### Values of density of states near the Fermi level, maximum shift of a host atom and defect formation energy in a set of point defects in crystals that contain calcium

Below are r2SCAN values of density of states near the Fermi level, maximum shift of a host atom and defect formation energy for 11 point defects in crystals that contain calcium, all calculated with the unnamed plane-wave code.

| crystal | crystal structure | defect | DOS within 0.4 eV of the Fermi level (states/eV per atom) | max. shift of a host atom (Å) | defect formation energy (eV) |
|---|---|---|---|---|---|
| CaRh2 | cubic Laves | Rh vacancy, cell of 23 atoms | 0.83 | 0.08 | 0.79 |
| Ca3La3Pb2 | R-3m | Ca-on-La antisite, cell of 32 atoms | 0.74 | 0.10 | 0.18 |
| SrCaCu2P2 | P-3m1 | Ca-on-Cu antisite, cell of 24 atoms | 0.30 | 0.31 | 1.74 |
| Ca2Al3As3 | P4mm | Ca vacancy (next to 8 Al and 4 As), cell of 31 atoms | 0.29 | 0.35 | 1.41 |
| CaAl8Au4Si | P4mm | Au vacancy (site 1 of 4), cell of 27 atoms | 0.29 | 0.14 | 3.01 |
| CaAu5 | F-43m | Au vacancy (16-fold site), cell of 23 atoms | 0.29 | 0.02 | -0.14 |
| Ca2Al7Cu | P4mm | Ca vacancy (next to 12 Al and 4 Cu), cell of 39 atoms | 0.28 | 0.12 | 3.14 |
| CaMgHf2P4 | P4/mmm | Mg-on-Hf antisite, cell of 64 atoms | 0.25 | 0.13 | 2.28 |
| CaRuPb2O6 | R-3 | Ca-on-Pb antisite, cell of 30 atoms | 0.20 | 0.12 | -4.01 |
| Ca3Cu2Cl2O4 | I4/mmm | F interstitial, cell of 45 atoms | 0.15 | 0.43 | -1.70 |
| Ca3ZnCu2O6 | P2/m | Zn-on-Cu antisite, cell of 24 atoms | 0.13 | 0.04 | -0.79 |

No clear trend connects defect formation energy with maximum shift of a host atom in this set. Each defect is neutral, and its energy assumes that atoms are exchanged with the pure elements.